Maximum atomic spin moment and maximum gap near the Fermi level for a set of point defects in crystals that contain nitrogen

This table holds calculated maximum atomic spin moment and maximum gap near the Fermi level for 11 point defects in crystals that contain nitrogen. The calculations were done in GPAW 26.7.0 at the r2SCAN level.

```
crystal    crystal structure                                      defect  max. spin moment of an atom (μB)  max. gap near the Fermi level (eV)
SiGe5N8                   Pm                                      10% In                             0.210                                 2.2
Ge2SnN4               P2_1/m                  Al-doped, cell of 28 atoms                             0.144                                 1.4
Sc5Al3N8               P-6m2                                     12.5% C                             0.225                                 0.7
BN                         –                             6.25% Si, sheet                             0.258                                 2.4
Sr4MgZnN4               Cmmm  Sr vacancy (site 2 of 2), cell of 29 atoms                             0.184                                 0.4
Al3InN4                P-43m                  Fe-doped, cell of 32 atoms                             3.785                                 2.1
B6P5N                     Cm   P vacancy (site 3 of 3), cell of 35 atoms                             0.095                                 0.7
MgTiN2                  Pnma                                     12.5% V                             0.835                                 0.3
Na3BN2                P2_1/c            B interstitial, cell of 25 atoms                             0.090                                 1.2
Al4PN3                    Pm                  Si-doped, cell of 32 atoms                             0.201                                 0.6
Si5GeN8                  I-4  N vacancy (next to 3 Si), cell of 27 atoms                             0.221                                 1.3
```

For this set of crystals, the maximum atomic spin moment and the maximum gap near the Fermi level appear to vary independently of each other. The mean maximum atomic spin moment is 1.404 μB for the 3 crystals that contain aluminium and 0.255 μB for all others.